For each of 14 crystals of space group P3m1 that contain nitrogen, the table gives the minimum direct gap and lattice parameter a, computed with r2SCAN using the VASP code.

```
crystal,minimum direct gap (eV),a (Å)
ScInPN,1.4,3.827
YScIn2N4,1.2,3.653
Al2GaP2N,0.6,3.652
YSc3In4N8,1.3,3.604
GaIn5N6,0.2,3.491
Sc3BN4,2.4,3.397
Y3Sc2GaN6,1.4,3.317
Y3Sc2BN6,1.3,3.281
GaSb3N4,0.9,3.242
YAlBN3,2.4,3.146
MgTiN2,2.1,3.081
Al3BN4,4.9,2.992
BeSiN2,4.5,2.878
AlB5N6,5.4,2.645
```

For lattice parameter a, ScInPN sits at the upper end of the table with 3.827 Å and AlB5N6 at the lower end with 2.645 Å. A larger minimum direct gap tends to go with a smaller lattice parameter a in this table. The trend is not without exceptions. The minimum direct gap of ScInPN is larger than that of GaSb3N4, 1.4 eV compared with 0.9 eV, but the lattice parameter a of ScInPN is larger: 3.827 Å against 3.242 Å.